**Formation energy, Debye temperature, elastic constant C44 and elastic constant C13 for crystals of space group P-6m2 that contain germanium**

The formation energy, Debye temperature, elastic constant C44 and elastic constant C13 of 6 crystals of space group P-6m2 that contain germanium were calculated with PBEsol in GPAW 26.7.0 and are listed below.

| crystal | formation energy (eV/atom) | elastic Debye temperature (K) | C44 (GPa) | C13 (GPa) |
|---|---|---|---|---|
| VRuGe | −0.2709 | 391 | 43.7 | 79.48 |
| Ge3C | 0.5779 | 348 | 44.5 | 41.87 |
| Cr3Ge2 | 0.0267 | 437 | 58.3 | 108.45 |
| Fe3Ge2 | −0.1262 | 439 | 65.8 | 73.54 |
| TaRuGe | −0.3913 | 364 | 69.1 | 107.84 |
| NbRuGe | −0.4378 | 416 | 69.5 | 100.76 |

The formation energy tends to be lower where the elastic constant C44 is higher. Counterexample: Cr3Ge2 and VRuGe. Elastic constant C44: 58.3 GPa and 43.7 GPa. Formation energy: 0.0267 eV/atom and −0.2709 eV/atom. So Cr3Ge2 has the higher elastic constant C44 and yet the higher formation energy. Down the group, the formation energy has no steady direction: VRuGe −0.2709 eV/atom, NbRuGe −0.4378 eV/atom, TaRuGe −0.3913 eV/atom.